Crystals that contain nitrogen: transverse speed of sound, minimum optical phonon frequency, Poisson's ratio and longitudinal speed of sound

This entry holds the transverse speed of sound, minimum optical phonon frequency, Poisson's ratio and longitudinal speed of sound of 10 crystals that contain nitrogen, as calculated with PET-OMat-S in UPET 0.3.1.

| crystal | structure | transverse speed of sound (km/s) | min. optical phonon at Γ (cm⁻¹) | Poisson's ratio | longitudinal speed of sound (km/s) |
|---|---|---|---|---|---|
| W5MoN6 | P-6m2 | 3.0 | 40.7 | 0.33 | 6.064 |
| CrMo3N2 | C2/m | 3.7 | 82.4 | 0.30 | 6.899 |
| SrRuNO2 | P4/mmm | 3.5 | -33.2 | 0.30 | 6.603 |
| ScAlGa2N4 | P-42m | 4.1 | 180.4 | 0.29 | 7.581 |
| HfNb2CN2 | P-3m1 | 3.6 | 84.6 | 0.27 | 6.402 |
| Mg4VN4 | P-43m | 5.0 | 165.9 | 0.25 | 8.651 |
| WMo3N4 | C2/m | 4.5 | 83.6 | 0.24 | 7.651 |
| Zr3W2N5 | P-6m2 | 4.1 | 70.1 | 0.24 | 6.939 |
| Cr2Mo2CN3 | P3m1 | 5.1 | 124.9 | 0.23 | 8.652 |
| TaNb5N6 | Amm2 | 4.9 | 157.5 | 0.23 | 8.164 |

Broadly, a higher minimum optical phonon frequency comes with a higher transverse speed of sound in this table, although the pattern is not strict. For ScAlGa2N4 and Cr2Mo2CN3 the order is different: ScAlGa2N4 has the higher minimum optical phonon frequency (180.4 cm⁻¹ versus 124.9 cm⁻¹), while its transverse speed of sound (4.1 km/s) is lower than that of Cr2Mo2CN3 (5.1 km/s).

The minimum optical phonon frequency is highest for ScAlGa2N4, with 180.4 cm⁻¹, and lowest for SrRuNO2, with -33.2 cm⁻¹. A pair close in minimum optical phonon frequency but not in transverse speed of sound is HfNb2CN2 and WMo3N4: minimum optical phonon frequency 84.6 cm⁻¹ and 83.6 cm⁻¹, transverse speed of sound 3.6 km/s and 4.5 km/s.

The phonon frequencies in the table follow the usual convention, with imaginary frequencies written as negative numbers. If one is present, this form of the structure is not stable.